The following table covers 13 point defects in crystals that contain aluminium and gives their change in volume per atom and distance to the site's neighbours as calculated with PBEsol in VASP 6.6.1.

| crystal | crystal structure | defect | change in volume (%) | mean distance to neighbours (Å) |
|---|---|---|---|---|
| Al2Ru | I4/mmm | Ag-doped, −0.5% biaxial strain in the (001) plane, cell of 27 atoms | 0.6 | 2.8076 |
| Al2GaIn2Sb5 | Cm | 16.7% Hg | -0.4 | 2.7652 |
| Al5Ga2Sb2As5 | R3m | Sn-doped, cell of 42 atoms | 1.6 | 2.7275 |
| Al2Fe | I4/mmm | 20% Ag | 5.7 | 2.6352 |
| AlGaInSb3 | P3m1 | As-doped, cell of 24 atoms | -1.8 | 2.5422 |
| Al2Ga3SbAs4 | R3m | 25% Se | 1.8 | 2.5029 |
| Al3AsPN | P3m1 | 11.1% Ge | -0.2 | 2.4008 |
| AlGa3P2N2 | P3m1 | 12.5% S | 4.1 | 2.3925 |
| AlIn3N4 | P3m1 | 6.25% C | 0.4 | 2.1422 |
| AlGa3PN3 | P3m1 | O-doped, cell of 32 atoms | 1.3 | 2.0488 |
| Al5InN6 | P3m1 | 16.7% O | 4.1 | 1.9191 |
| AlIn2N3 | Cm | 25% Si | -0.2 | 1.8247 |
| AlGa5N6 | P3m1 | 6.67% Si | 0.1 | 1.7834 |

Across the table, the change in volume per atom and the distance to the site's neighbours vary without a clear connection. At 5.7 %, the change in volume per atom of Al2Fe with 20% Ag is the largest in the set. As-doped AlGaInSb3 has the smallest, -1.8 %.